The table holds calculated volume per atom, elastic constant C11 and density for 9 crystals of space group P6_3/mmc that contain tin. The method was PET-OMAD-S, and the program was UPET.

| crystal | volume per atom (Å³) | C11 (GPa) | density (g/cm³) |
|---|---|---|---|
| CaLiSn | 25.4 | 44.6 | 3.605 |
| KSnP | 30.5 | 45.7 | 3.421 |
| LiInSn | 23.0 | 46.2 | 5.778 |
| Mg2Sn | 22.4 | 56.1 | 4.133 |
| BaSnS3 | 25.2 | 81.2 | 4.649 |
| SiSn | 26.8 | 97.1 | 4.542 |
| GaSn2N | 18.7 | 104.4 | 7.126 |
| AlSn2N | 18.2 | 110.2 | 6.363 |
| Sn2CS | 17.7 | 147.5 | 6.612 |

Of all the crystals, Sn2CS has the highest elastic constant C11. It is 147.5 GPa. At the other end stands CaLiSn, with 44.6 GPa. Crystals with a higher elastic constant C11 mostly have a higher density as well. Not every pair follows the trend. Take SiSn and LiInSn, with an elastic constant C11 of 97.1 GPa and 46.2 GPa. The density values are 4.542 g/cm³ and 5.778 g/cm³. So the density of SiSn is lower, against the trend. KSnP and LiInSn have nearly the same elastic constant C11, 45.7 GPa and 46.2 GPa. Their density differs clearly: 3.421 g/cm³ against 5.778 g/cm³.